This table holds calculated net spin moment per atom and degree of spin polarisation near the Fermi level for 9 crystals of two elements. The calculations were done in VASP at the SCAN level. All structures come from a preceding relaxation carried out with PBE. One column, the mean atomic mass, comes from the formula rather than from the calculations.

```
crystal            mean atomic mass (u)  net moment per atom (μB)  degree of spin polarisation (%)
Fe5Pt3 (Im-3m)                    108.1                       2.1                             72.4
PrMg (CsCl type)                   82.6                       1.4                             84.1
In2Fe3 (R-3m)                      79.4                       1.5                             56.6
Fe7Pt (Cmmm)                       73.2                       2.4                             59.6
FeAs (NiAs type)                   65.4                       0.9                             48.8
Fe7Co (Cmmm)                       56.2                       2.5                             55.6
Fe4C (Pm-3m)                       47.1                       2.1                             58.4
Mg2Co (CdI2 type)                  35.8                       0.5                             30.2
Mg7Ti (P-6m2)                      27.3                       0.3                             24.0
```

No crystal in the table exceeds the degree of spin polarisation near the Fermi level of PrMg, which is 84.1 %, and none falls below that of Mg7Ti, which is 24.0 %. If one sorts the crystals by mean atomic mass, the degree of spin polarisation near the Fermi level mostly increases along with it: a higher mean atomic mass tends to come with a higher degree of spin polarisation near the Fermi level. The tendency does not hold for FeAs and Fe4C. With 65.4 u against 47.1 u, FeAs has the higher mean atomic mass, but with 48.8 % against 58.4 %, its degree of spin polarisation near the Fermi level is lower.